Electron affinity and minimum direct gap for a set of sheets that contain selenium

The table below gives the calculated electron affinity and minimum direct gap of 6 sheets that contain selenium, obtained with HSE03 in VASP. The geometries used here come from an earlier relaxation with rev-vdW-DF2.

| crystal | form | electron affinity (eV) | minimum direct gap (eV) |
|---|---|---|---|
| ZrSn2Se6 | single layer | 5.549 | 1.326 |
| Ge2TeSe | single layer | 3.591 | 0.894 |
| Sn2TeSe | single layer | 3.550 | 0.636 |
| Sn2SeS | 2 layers | 3.490 | 1.344 |
| GeSe | 2 layers | 3.443 | 1.321 |
| Pb2TeSe | single layer | 3.392 | 1.241 |

The values give no clear sign that minimum direct gap and electron affinity are connected in this set. The minimum direct gap ranges from 0.636 eV for Sn2TeSe to 1.344 eV for Sn2SeS.